# Minimum direct gaps of crystals of space group Cmc2_1 that contain sulfur

I run LDA calculations in GPAW for 7 crystals of space group Cmc2_1 that contain sulfur, and the table shows the resulting minimum direct gaps. These values use structures that I first relax with r2SCAN. The mean atomic mass is taken from the formula, not from the calculations.

| crystal | mean atomic mass (u) | minimum direct gap (eV) |
|---|---|---|
| Zn2CdSeS2 | 64.4 | 1.3 |
| Ag2GeS3 | 64.1 | 0.5 |
| Zn2CdS3 | 56.6 | 1.5 |
| Mg2CdSeS2 | 50.7 | 2.1 |
| RbKS3 | 44.1 | 1.3 |
| Na2GeS3 | 35.8 | 2.3 |
| Li2GeS3 | 30.4 | 2.5 |

Crystals with a higher mean atomic mass mostly have a smaller minimum direct gap, though not without exception. Compare Zn2CdS3 with RbKS3. The mean atomic mass is 56.6 u for Zn2CdS3 and 44.1 u for RbKS3. The minimum direct gap is 1.5 eV and 1.3 eV. So Zn2CdS3 has the higher mean atomic mass and yet the larger minimum direct gap.